### Density and volume per atom in crystals that contain tungsten

Here we compare density and volume per atom for 16 crystals that contain tungsten. The values come from calculations with PBE, run in VASP 6.6.1. Mean atomic mass needs no calculation. The formula alone gives it.

```json
[
  {"crystal": "Na2ZrWCl6", "structure": "P-3m1", "mean atomic mass (u)": 53.4, "density (g/cm³)": 3.43, "volume per atom (Å³)": 25.8},
  {"crystal": "WSnSe5", "structure": "I4mm", "mean atomic mass (u)": 99.6, "density (g/cm³)": 3.47, "volume per atom (Å³)": 47.6},
  {"crystal": "WMoSe6", "structure": "P4mm", "mean atomic mass (u)": 94.2, "density (g/cm³)": 4.15, "volume per atom (Å³)": 37.7},
  {"crystal": "NbWO5", "structure": "Pmc2_1", "mean atomic mass (u)": 51.0, "density (g/cm³)": 4.73, "volume per atom (Å³)": 17.9},
  {"crystal": "TiWO5", "structure": "Pmma", "mean atomic mass (u)": 44.5, "density (g/cm³)": 6.12, "volume per atom (Å³)": 12.1},
  {"crystal": "WSnO5", "structure": "Pc", "mean atomic mass (u)": 54.6, "density (g/cm³)": 6.41, "volume per atom (Å³)": 14.2},
  {"crystal": "WSi2PbO8", "structure": "Pm", "mean atomic mass (u)": 47.9, "density (g/cm³)": 6.79, "volume per atom (Å³)": 11.7},
  {"crystal": "TiNbW2Si4", "structure": "Pmm2", "mean atomic mass (u)": 77.6, "density (g/cm³)": 8.44, "volume per atom (Å³)": 15.3},
  {"crystal": "TiWSn6", "structure": "C2/m", "mean atomic mass (u)": 118.0, "density (g/cm³)": 8.65, "volume per atom (Å³)": 22.7},
  {"crystal": "TiGa6W", "structure": "C2/m", "mean atomic mass (u)": 81.3, "density (g/cm³)": 8.67, "volume per atom (Å³)": 15.6},
  {"crystal": "ZrWGe", "structure": "P3m1", "mean atomic mass (u)": 115.9, "density (g/cm³)": 10.16, "volume per atom (Å³)": 18.9},
  {"crystal": "Nb2WC3", "structure": "P-3m1", "mean atomic mass (u)": 67.6, "density (g/cm³)": 10.22, "volume per atom (Å³)": 11.0},
  {"crystal": "NbCr2WN2", "structure": "P4/nmm", "mean atomic mass (u)": 68.1, "density (g/cm³)": 10.29, "volume per atom (Å³)": 11.0},
  {"crystal": "VWC2", "structure": "Pmm2", "mean atomic mass (u)": 64.7, "density (g/cm³)": 10.78, "volume per atom (Å³)": 10.0},
  {"crystal": "WCO", "structure": "C2/m", "mean atomic mass (u)": 70.6, "density (g/cm³)": 12.18, "volume per atom (Å³)": 9.6},
  {"crystal": "WMoN2", "structure": "Cm", "mean atomic mass (u)": 77.0, "density (g/cm³)": 12.49, "volume per atom (Å³)": 10.2}
]
```

WSnSe5 has the largest volume per atom in the table, at 47.6 Å³. WCO has the smallest volume per atom, at 9.6 Å³. Look at density and volume per atom side by side. A higher density usually comes with a smaller volume per atom. Take ZrWGe and TiWO5. ZrWGe has the higher density, 10.16 g/cm³ against 6.12 g/cm³. But its volume per atom is larger, 18.9 Å³ against 12.1 Å³. Heavier atoms explain the result. ZrWGe has a mean atomic mass of 115.9 u, while TiWO5 has 44.5 u. So ZrWGe is denser, although each of its atoms takes up more room. Density is mass over volume per atom. The 3 crystals that contain tin have a mean volume per atom of 28.2 Å³. The others average 15.9 Å³. A similar density does not mean a similar volume per atom. Na2ZrWCl6 and WSnSe5 show this: 3.43 g/cm³ and 3.47 g/cm³, but 25.8 Å³ and 47.6 Å³.